Collected here are the change in volume per atom and distance to the site's neighbours of 11 point defects in crystals that contain silicon, as obtained from PET-OMat-S calculations in UPET.

```
crystal	crystal structure	defect	change in volume (%)	mean distance to neighbours (Å)
CoRuSi	P-62m	Ni-doped, cell of 27 atoms	-0.798	2.494
MoSiC2	P3m1	N-doped, cell of 32 atoms	-0.257	1.989
Si7Ge8Sn	Cm	As-doped, cell of 32 atoms	0.103	2.472
SiGe7	Cmm2	Al-doped, −1% biaxial strain in the (110) plane, cell of 32 atoms	0.180	2.449
SiGe5C6	P31m	6.67% Al	0.251	2.008
Ti3NiSi4	Pmc2_1	16.7% Ta	0.269	2.663
PdPt3Si4	Pmc2_1	8.33% Ga	0.779	2.715
NiSi	P2_13	25% Ga	2.385	2.464
Si6SnC7	R3m	16.7% Ga	3.076	2.012
Ni3PtSi4	Pmc2_1	12.5% Sn	4.689	2.670
Si2GeC	R3m	25% Sb	16.257	2.256
```

Among these crystals, the largest distance to the site's neighbours belongs to PdPt3Si4 with 8.33% Ga (2.715 Å) and the smallest distance to the site's neighbours to N-doped MoSiC2 (1.989 Å). No clear relation between distance to the site's neighbours and change in volume per atom appears in this table. The 4 crystals that contain carbon have a mean distance to the site's neighbours of 2.066 Å, the others one of 2.561 Å.